# Density of states near the Fermi level and defect formation energy for point defects in crystals that contain cadmium

The table lists the density of states near the Fermi level and defect formation energy of 16 point defects in crystals that contain cadmium, calculated with PBEsol in GPAW.

```
crystal    crystal structure                                                defect  DOS within 0.4 eV of the Fermi level (states/eV per atom)  defect formation energy (eV)
Na2CdPb                F-43m                   Pb-on-Cd antisite, cell of 32 atoms                                                      0.256                           0.3
SrCd               CsCl type                          Sr vacancy, cell of 31 atoms                                                      0.767                           2.1
CdAuSn2                P-3m1                   Au-on-Sn antisite, cell of 36 atoms                                                      0.368                           0.3
CdAuSb          half-Heusler                          Sb vacancy, cell of 23 atoms                                                      0.338                           1.0
SrCd2SbP                P3m1                          Sr vacancy, cell of 29 atoms                                                      0.214                           3.7
CdSnSb2                  R3m  Sb vacancy (next to 1 Cd and 3 Sn), cell of 27 atoms                                                      0.345                           1.4
Al4Cd                   R-3m                          Cd vacancy, cell of 34 atoms                                                      0.379                           0.1
In2CdSnO4               Pmm2                   In-on-Sn antisite, cell of 32 atoms                                                      0.195                           0.1
BaCd2Sb2               P-3m1                          Sb vacancy, cell of 29 atoms                                                      0.137                           2.1
CdCu3S4                 P3m1            Cu vacancy (site 2 of 3), cell of 31 atoms                                                      0.687                           2.0
Cd2AsBr                 P3m1     As-on-Cd antisite (4-fold site), cell of 36 atoms                                                      0.162                           0.7
CdSnTe2                 R-3m                          Sn vacancy, cell of 27 atoms                                                      0.285                           0.7
YCdPt                   I4mm                   Pt-on-Cd antisite, cell of 27 atoms                                                      0.375                          -1.0
CdPbTe2                 R-3m                   Pb-on-Te antisite, cell of 28 atoms                                                      0.276                           1.5
CdAu                    R-3m                          Cd vacancy, cell of 31 atoms                                                      0.295                           0.4
Zr5CdPb3            P6_3/mcm                          Cd vacancy, cell of 35 atoms                                                      0.780                           0.9
```

The density of states near the Fermi level is highest for the Cd vacancy in Zr5CdPb3 and lowest for the Sb vacancy in BaCd2Sb2, with values of 0.780 states/eV per atom and 0.137 states/eV per atom. The density of states near the Fermi level varies without a clear pattern when the crystals are ordered by defect formation energy. All defects are treated as neutral. Defect energies refer to exchange of atoms with the pure elements.